**Films that contain antimony, calculated electron affinity, band gap and ionisation energy**

Calculations with HSEsol in VASP were carried out for 8 films that contain antimony. The table lists the resulting electron affinity, band gap and ionisation energy. The crystal structures had been relaxed with PBE beforehand.

```
crystal            crystal structure                    film  electron affinity (eV)  band gap (eV)  ionisation energy (eV)
AlGaSbAs(11-20)                 P3m1                   4.2 Å                   3.577          2.270                   5.847
Sn2Sb2Se5(010)                    Cm                   5.9 Å                   3.583          1.785                   5.368
Al2SbAs(11-20)                  P3m1                   8.4 Å                   3.679          1.930                   5.610
Ga4SbAsP2(11-20)                   –  8 Å, As at the surface                   3.765          1.815                   5.580
GaInSbAs(11-20)                  R3m                   8.8 Å                   3.825          1.343                   5.169
AlGa2Sb2As(11-20)               P3m1                   8.6 Å                   3.858          1.407                   5.265
GaIn2SbAs2(11-20)               P3m1                   6.6 Å                   4.383          0.893                   5.276
GaInSb2(11-20)                   R3m                   6.8 Å                   4.394          0.650                   5.044
```

Of all entries, GaInSb2(11-20) had the largest electron affinity (4.394 eV) and AlGaSbAs(11-20) the smallest (3.577 eV). Crystals with a larger band gap generally had a smaller electron affinity. The trend did not hold for Al2SbAs(11-20) compared with Sn2Sb2Se5(010). Although Al2SbAs(11-20) had the larger band gap (1.930 eV versus 1.785 eV), its electron affinity (3.679 eV) was larger than that of Sn2Sb2Se5(010) (3.583 eV). A mean electron affinity of 4.201 eV was found for the 3 crystals that contain indium, compared with 3.692 eV for the remainder.